**Films that contain nickel, computed density of states near the Fermi level, mean nearest-neighbour distance and work function**

For 14 films that contain nickel, density of states near the Fermi level, mean nearest-neighbour distance and work function were calculated with PBEsol, using VASP. The results are tabulated below.

| crystal | crystal structure | film | DOS within 0.2 eV of the Fermi level (states/eV per atom) | mean nearest-neighbour distance (Å) | work function (eV) |
|---|---|---|---|---|---|
| VNiPt(100) | Imm2 | 5.3 Å | 1.6 | 2.44 | 4.7 |
| TiNiS2(010) | Imm2 | 5.6 Å | 1.1 | 2.29 | 4.8 |
| Al4NiHg(11-20) | R-3m | 6.2 Å | 0.5 | 2.44 | 4.5 |
| InNi3Bi(11-20) | P-6m2 | 8.5 Å | 0.7 | 2.51 | 4.4 |
| NiPtSiGe(110) | Pmm2 | 4.7 Å | 0.3 | 2.33 | 4.9 |
| InNi2Sb(010) | Pmn2_1 | 12.2 Å | 0.5 | 2.52 | 4.2 |
| NiPt2Te3(001) | C2/m | 7.6 Å | 0.4 | 2.48 | 4.7 |
| NiPdSn2(100) | Pmn2_1 | 7.7 Å | 0.5 | 2.56 | 4.4 |
| Ni3BiAs2(10-10) | – | 9 Å, Bi at the surface | 0.7 | 2.39 | 4.1 |
| KNi2Se2(100) | I4/mmm | 5.8 Å | 1.2 | 2.47 | 3.8 |
| NiPdSi(11-20) | P3m1 | 4.0 Å | 0.9 | 2.32 | 4.7 |
| Fe2CoNi(110) | Pmmm | 6.1 Å | 1.1 | 2.45 | 5.0 |
| Al2CoNi(001) | P2_1 | 9.1 Å | 0.6 | 2.36 | 4.5 |
| TiAlNi2(110) | Heusler | 6.2 Å | 0.6 | 2.44 | 4.3 |

No clear link between mean nearest-neighbour distance and density of states near the Fermi level appears in these data. At the top of the density of states near the Fermi level range is VNiPt(100) with 1.6 states/eV per atom. At the bottom is NiPtSiGe(110) with 0.3 states/eV per atom.